None of the numbers below were measured. The mean nearest-neighbour distance and formation energy of these 10 crystals of three elements were calculated with r2SCAN in the unnamed plane-wave code.

| crystal | structure | mean nearest-neighbour distance (Å) | formation energy (eV/atom) |
|---|---|---|---|
| Na3InSe2 | Pmmm | 2.77 | -0.74 |
| Ga3In5Au4 | P-43m | 2.76 | -0.24 |
| PdGeAs | half-Heusler | 2.63 | -0.12 |
| GaInSe3 | P6_3/mmc | 2.60 | -0.51 |
| ZnCd3O4 | Pm-3m | 2.31 | -1.25 |
| ZrHfN2 | P4/nmm | 2.25 | -1.91 |
| TiTa3C4 | Cmmm | 2.21 | -0.86 |
| TaMoN2 | P-6 | 2.06 | -0.87 |
| CoBiO3 | P4mm | 1.97 | -1.16 |
| HfMoO5 | C2/m | 1.87 | -2.74 |

No crystal in the table exceeds the formation energy of PdGeAs, at -0.12 eV/atom, and none falls below that of HfMoO5, at -2.74 eV/atom. There is a clear tendency here for a larger mean nearest-neighbour distance to come with a higher formation energy. Not every crystal fits. Na3InSe2 has a mean nearest-neighbour distance of 2.77 Å and PdGeAs one of 2.63 Å, so the mean nearest-neighbour distance of Na3InSe2 is larger. Yet the formation energy of Na3InSe2 is lower: -0.74 eV/atom against -0.12 eV/atom. Among the 3 crystals that contain oxygen, the mean formation energy is -1.72 eV/atom. The remaining crystals average -0.75 eV/atom.